# Densities of states near the Fermi level of crystals of three elements

For 8 crystals of three elements, the densities of states near the Fermi level below were computed with revPBE using PySCF 2.15.1. Structures: relaxed with PBE before these calculations. The column of mean atomic mass is taken from the formula alone.

```
crystal	mean atomic mass (u)	DOS within 0.2 eV of the Fermi level (states/eV per atom)
NdGaO3 (cubic perovskite)	52	1.462
Gd3AlB (Pm-3m)	102	0.993
CrCoB2 (Amm2)	33	0.803
Mn3GaN (Pm-3m)	50	0.779
AgOsS3 (R3c)	79	0.689
Al2CoCu (P4/mmm)	44	0.314
PdPtSi2 (Pmn2_1)	89	0.273
Ga2PN (P3m1)	46	0.081
```

NdGaO3 has the highest density of states near the Fermi level in the table, 1.462 states/eV per atom, and Ga2PN the lowest, 0.081 states/eV per atom. These data show no clear trend of density of states near the Fermi level with mean atomic mass.